### Computed values for crystals that contain zirconium: volume per atom, longitudinal speed of sound and minimum optical phonon frequency

The following data cover 16 crystals that contain zirconium. Their volume per atom, longitudinal speed of sound and minimum optical phonon frequency were calculated with rigid-ion Morse, using LAMMPS. The mean atomic mass is not a calculated result but follows from the formula.

| crystal | structure | mean atomic mass (u) | volume per atom (Å³) | longitudinal speed of sound (km/s) | min. optical phonon at Γ (cm⁻¹) |
|---|---|---|---|---|---|
| ZrSi2GeO8 | C2/m | 29.00 | 9.64 | 9.709 | -230 |
| Zr3GeO8 | R-3m | 39.52 | 10.54 | 8.651 | -163 |
| ZrSi2GeO8 | P-1 | 29.00 | 9.65 | 9.684 | -157 |
| BaCaZr2O6 | Fm-3m | 45.59 | 14.42 | 7.793 | -151 |
| Ba2ZrGeO6 | P4/mmm | 53.45 | 13.47 | 7.020 | -150 |
| Sr2ZrTiO6 | Fm-3m | 41.03 | 13.15 | 7.550 | -74 |
| Zr3GeO8 | Pmmm | 39.52 | 12.03 | 8.729 | -28 |
| BaZrAl2O6 | P2_1/c | 37.85 | 13.27 | 7.117 | 31 |
| Ba4Zr3SnO12 | P4/mmm | 56.68 | 14.61 | 6.929 | 65 |
| Ba4SrZr5O15 | Cmmm | 53.32 | 14.70 | 7.266 | 67 |
| Sr2ZrSnO6 | P4mm | 48.12 | 13.95 | 7.217 | 81 |
| Ba3Zr2SnO9 | Cmmm | 57.14 | 14.53 | 6.820 | 93 |
| BaSrZrGeO6 | F-43m | 48.48 | 12.95 | 7.104 | 120 |
| ZrGe2O6 | P-31m | 36.94 | 10.45 | 8.914 | 192 |
| Mg2ZrGeO6 | R3 | 30.85 | 10.88 | 7.506 | 198 |
| ZrTiO4 | I-4m2 | 33.85 | 12.91 | 8.251 | 210 |

- The highest longitudinal speed of sound in the table belongs to ZrSi2GeO8 (C2/m), at 9.709 km/s, and the lowest to Ba3Zr2SnO9, at 6.820 km/s.
- There is a general tendency for a higher mean atomic mass to be accompanied by a lower longitudinal speed of sound.
- The tendency does not hold for Zr3GeO8 (Pmmm) and Mg2ZrGeO6. Here the crystal with the higher mean atomic mass, Zr3GeO8 (Pmmm) (39.52 u against 30.85 u), has the higher longitudinal speed of sound (8.729 km/s against 7.506 km/s).
- The comparison of BaCaZr2O6 with BaZrAl2O6 gives a further exception. The mean atomic mass is 45.59 u for BaCaZr2O6 and 37.85 u for BaZrAl2O6, so BaCaZr2O6 has the higher mean atomic mass, yet its longitudinal speed of sound of 7.793 km/s is higher than the value of 7.117 km/s for BaZrAl2O6.
- The 7 crystals that contain barium have a mean longitudinal speed of sound of 7.150 km/s, against 8.468 km/s for the rest.

By convention, the phonon frequencies tabulated here are given as negative where they are imaginary. A structure with such a frequency is not stable in this form.